The table below gives the ionisation energy, band gap and electron affinity of 8 films with (0001) faces that contain oxygen, calculated with r2SCAN in VASP. Before these calculations, the crystal structures were relaxed with PBEsol.

| crystal | crystal structure | film | ionisation energy (eV) | band gap (eV) | electron affinity (eV) |
|---|---|---|---|---|---|
| La2O3(0001) | P-3m1 | 6.0 Å | 5.8 | 4.46 | 1.33 |
| MgGeO3(0001) | R-3 | 9.2 Å | 6.2 | 4.55 | 1.60 |
| Y2O3(0001) | P-3m1 | 5.8 Å | 6.7 | 4.59 | 2.08 |
| Lu2O3(0001) | P-3m1 | 16.9 Å | 7.0 | 4.80 | 2.16 |
| Al2O3(0001) | P3_121 | 8.3 Å | 7.3 | 4.18 | 3.12 |
| SnO2(0001) | P3_121 | 6.3 Å | 8.2 | 1.85 | 6.31 |
| GeO2(0001) | P3_221 | 5.7 Å | 8.5 | 2.60 | 5.92 |
| SiO2(0001) | P3_121 | 9.1 Å | 8.7 | 4.32 | 4.40 |

Where the electron affinity is larger, the ionisation energy is generally higher too. One departure from the tendency involves SnO2(0001) and SiO2(0001). Although SnO2(0001) has the larger electron affinity of the two, at 6.31 eV against 4.40 eV, its ionisation energy of 8.2 eV is lower than the 8.7 eV of SiO2(0001).